**Computed mean nearest-neighbour distance, density of states near the Fermi level, density and formation energy of crystals that contain silver**

For 14 crystals that contain silver, the table gives the mean nearest-neighbour distance, density of states near the Fermi level, density and formation energy calculated with rev-vdW-DF2 in CP2K 2026.2.

| crystal | mean nearest-neighbour distance (Å) | DOS within 0.2 eV of the Fermi level (states/eV per atom) | density (g/cm³) | formation energy (eV/atom) |
|---|---|---|---|---|
| ScAg (CsCl type) | 2.96 | 0.822 | 6.38 | -0.2926 |
| NbAg (Pmma) | 2.77 | 0.639 | 9.50 | 0.2751 |
| TiAg (P4/nmm) | 2.79 | 0.597 | 7.62 | -0.0448 |
| InCu2Ag (P-6m2) | 2.56 | 0.340 | 7.92 | 0.1980 |
| Li2InAg (F-43m) | 2.85 | 0.326 | 5.50 | -0.2811 |
| SrAg2Ge2 (I4/mmm) | 2.76 | 0.313 | 6.73 | -0.3291 |
| NaAg4Sb2 (R-3m) | 2.92 | 0.309 | 7.16 | -0.0389 |
| AlAg (NiAs type) | 2.82 | 0.302 | 6.56 | -0.0297 |
| GaAg2 (P-62m) | 2.76 | 0.294 | 9.23 | -0.0420 |
| SrAg2Si2 (I4/mmm) | 2.65 | 0.286 | 5.87 | -0.2857 |
| Ag6SnSb (Pmm2) | 2.97 | 0.247 | 9.37 | 0.0290 |
| Cu2AgSn (F-43m) | 2.80 | 0.235 | 8.73 | 0.1855 |
| ScAgSi (P-62m) | 2.67 | 0.202 | 5.63 | -0.5366 |
| YAgSi (P-62m) | 2.78 | 0.156 | 6.22 | -0.6192 |

With 0.2751 eV/atom, NbAg has the highest formation energy listed, while YAgSi has the lowest at -0.6192 eV/atom. As a rule, a higher density goes with a higher formation energy in this table, though not in every case. Not every pair follows this. For TiAg, the density is higher than for AlAg (7.62 g/cm³ against 6.56 g/cm³), but the formation energy is lower (-0.0448 eV/atom against -0.0297 eV/atom). A mean formation energy of -0.4805 eV/atom is found for the 3 crystals that contain silicon, against -0.0337 eV/atom for the others.